We calculated the formation energy, minimum optical phonon frequency and density of 12 crystals that contain aluminium with HSE06, using the unnamed plane-wave code, and collected the results in the table below. The mean atomic mass comes straight from the formula, not from the calculations.

```
crystal	formation energy (eV/atom)	min. optical phonon at Γ (cm⁻¹)	mean atomic mass (u)	density (g/cm³)
Al3Rh2 (P-3m1)	-1.011	169.7	57.35	6.28
Al2TeSeS (Cc)	-0.946	51.8	58.52	3.55
Al2Ru (Fddd)	-0.882	134.5	51.68	6.30
Al2Ag2SeS3 (C2)	-0.870	36.9	55.61	4.16
Al4CoNi2Ir (Pmmm)	-0.747	130.5	59.56	8.18
Ta2Al3Ir (P6_3/mmc)	-0.687	39.3	105.84	11.56
TiAl5Ir (P4/mmm)	-0.633	140.0	53.57	5.52
AlGaS5 (I-4)	-0.517	-146.8	36.71	2.86
Al4CoNi2Cu (Pmmm)	-0.509	110.3	43.47	6.05
Al4Co2AgRu (I4/mmm)	-0.423	118.8	54.34	7.08
Al5Mo (R32)	-0.269	172.4	38.48	4.21
Al5Ni (C2/m)	-0.144	83.2	32.27	3.64
```

On the whole, the mean atomic mass drops as the formation energy rises, though not in every case. The tendency does not hold for Ta2Al3Ir and Al3Rh2. With -0.687 eV/atom, Ta2Al3Ir has a higher formation energy than Al3Rh2 (-1.011 eV/atom), while its mean atomic mass, 105.84 u, is higher than that of Al3Rh2 (57.35 u). If a frequency below is negative, it is imaginary. In that case the structure is not stable in the form shown.